## Results for crystals that contain cadmium, formation energy, volume per atom and density

Here are calculated values for 12 crystals that contain cadmium, covering formation energy, volume per atom and density, obtained with PBE using GPAW 26.7.0. The mean atomic mass column comes straight from the chemical formula rather than from the calculations.

```
crystal,structure,formation energy (eV/atom),volume per atom (Å³),density (g/cm³),mean atomic mass (u)
LaTlCdMoO6,F-43m,-1.82,14.3,7.53,64.76
ZnCdO2,P3m1,-1.16,14.5,6.02,52.45
Zn6BeCdS8,P-42m,-0.82,20.0,4.00,48.14
ZnCd2HgSe3S,Pm,-0.55,27.3,5.78,94.97
GaCd2CuSe4,I-42m,-0.54,26.0,5.37,84.25
BaCaCd4Sb4,P2/m,-0.50,31.3,5.90,111.41
RbCd2AsS,I-4m2,-0.49,33.0,4.20,83.45
Cd2SnS3,I4/mmm,-0.47,22.0,5.52,73.28
RbCd2AsSe,I-4m2,-0.46,34.9,4.42,92.84
RbCd2AsTe,I-4m2,-0.35,38.3,4.45,102.56
CdCu2,P6_3/mmc,0.00,15.0,8.86,79.83
CdPtC2,P4/nmm,0.87,13.8,9.97,82.88
```

On the whole, a larger volume per atom goes along with a lower density in this set. This does not hold for BaCaCd4Sb4 and Zn6BeCdS8: the volume per atom of BaCaCd4Sb4 is larger (31.3 Å³ compared with 20.0 Å³), but its density is higher, 5.90 g/cm³ against 4.00 g/cm³. The higher density of BaCaCd4Sb4 is explained entirely by its heavier atoms. Its mean atomic mass is 111.41 u, against 48.14 u for Zn6BeCdS8, and since density is that mass divided by the volume per atom, this outweighs the larger volume per atom of BaCaCd4Sb4. The density increases monotonically through RbCd2AsS 4.20 g/cm³, RbCd2AsSe 4.42 g/cm³, RbCd2AsTe 4.45 g/cm³, which differ only by one element moving down its group.